Here we compare 18 crystals of space group Ama2. For each one the table gives the density, bulk modulus and formation energy. The values come from PET-MAD-S 1.6 calculations in UPET.

```json
[
  {"crystal": "SnPb2S4", "density (g/cm³)": 5.82, "bulk modulus (GPa)": 30.0, "formation energy (eV/atom)": -0.595},
  {"crystal": "Ba2SnS4", "density (g/cm³)": 4.02, "bulk modulus (GPa)": 31.1, "formation energy (eV/atom)": -1.725},
  {"crystal": "CuAg2AsSe4", "density (g/cm³)": 5.86, "bulk modulus (GPa)": 39.0, "formation energy (eV/atom)": -0.069},
  {"crystal": "Ga2CdS4", "density (g/cm³)": 3.93, "bulk modulus (GPa)": 42.7, "formation energy (eV/atom)": -0.824},
  {"crystal": "Cu2HgGeTe4", "density (g/cm³)": 6.51, "bulk modulus (GPa)": 46.9, "formation energy (eV/atom)": -0.097},
  {"crystal": "Al2CuAgTe4", "density (g/cm³)": 5.21, "bulk modulus (GPa)": 47.4, "formation energy (eV/atom)": -0.376},
  {"crystal": "ZnBePb2As4", "density (g/cm³)": 6.54, "bulk modulus (GPa)": 56.4, "formation energy (eV/atom)": -0.102},
  {"crystal": "LiTaAlP3", "density (g/cm³)": 4.26, "bulk modulus (GPa)": 59.4, "formation energy (eV/atom)": -0.442},
  {"crystal": "ZnCu2GeSe4", "density (g/cm³)": 5.52, "bulk modulus (GPa)": 62.6, "formation energy (eV/atom)": -0.437},
  {"crystal": "Mg2AlAgS4", "density (g/cm³)": 2.94, "bulk modulus (GPa)": 63.1, "formation energy (eV/atom)": -1.276},
  {"crystal": "ZnBeGeSnP4", "density (g/cm³)": 4.03, "bulk modulus (GPa)": 73.0, "formation energy (eV/atom)": -0.253},
  {"crystal": "Zr2TaAu", "density (g/cm³)": 11.81, "bulk modulus (GPa)": 131.1, "formation energy (eV/atom)": -0.235},
  {"crystal": "Nb2VSn", "density (g/cm³)": 8.43, "bulk modulus (GPa)": 141.3, "formation energy (eV/atom)": -0.148},
  {"crystal": "ZrTa2Au", "density (g/cm³)": 14.46, "bulk modulus (GPa)": 145.9, "formation energy (eV/atom)": -0.129},
  {"crystal": "NbW3", "density (g/cm³)": 16.04, "bulk modulus (GPa)": 217.9, "formation energy (eV/atom)": 0.074},
  {"crystal": "TaW3", "density (g/cm³)": 18.25, "bulk modulus (GPa)": 226.6, "formation energy (eV/atom)": 0.040},
  {"crystal": "HfNbN2", "density (g/cm³)": 11.22, "bulk modulus (GPa)": 230.8, "formation energy (eV/atom)": -1.647},
  {"crystal": "HfWN2", "density (g/cm³)": 14.93, "bulk modulus (GPa)": 287.2, "formation energy (eV/atom)": -1.095}
]
```

The bulk modulus of HfWN2 is 287.2 GPa. This is the highest value here. The lowest value belongs to SnPb2S4, at 30.0 GPa. The table shows a trend. The density is usually higher in crystals whose bulk modulus is higher. An exception is Mg2AlAgS4 against SnPb2S4. Its bulk modulus is higher (63.1 GPa against 30.0 GPa), yet its density is lower (2.94 g/cm³ against 5.82 g/cm³). Compare TaW3 with HfNbN2. The bulk modulus is almost equal (226.6 GPa and 230.8 GPa). The density is not (18.25 g/cm³ and 11.22 g/cm³).